Listed below are 10 films with (111) faces that contain rhodium with their density of states near the Fermi level and mean nearest-neighbour distance, as obtained from PBE calculations in VASP 6.6.1.

```
crystal,crystal structure,film,DOS within 0.2 eV of the Fermi level (states/eV per atom),mean nearest-neighbour distance (Å)
Co5Rh2(111),–,"14 Å, Rh at the surface",1.3,2.485
Co2Rh3(111),–,"11 Å, Co at the surface",1.4,2.565
CuRh(111),–,"9 Å, Cu at the surface",1.3,2.629
Nb2Rh3Ir3(111),–,"9 Å, Rh at the surface",0.9,2.638
Rh2Ru3(111),–,"11 Å, Rh at the surface",1.4,2.656
Pt2Rh3(111),–,"11 Å, Pt at the surface",1.3,2.667
Rh(111),–,"11 Å, Rh at the surface",1.6,2.673
PtRh(111),–,"9 Å, Pt at the surface",1.6,2.673
Rh3Ir2(111),–,"11 Å, Ir at the surface",1.4,2.675
HfRh3(111),Cu3Au type,6.8 Å,1.2,2.725
```

Within this set of crystals, the mean nearest-neighbour distance cannot be inferred from the density of states near the Fermi level, since no clear connection between the two is present. The largest mean nearest-neighbour distance in the table is found for HfRh3(111) (2.725 Å), the smallest for Co5Rh2(111) (2.485 Å).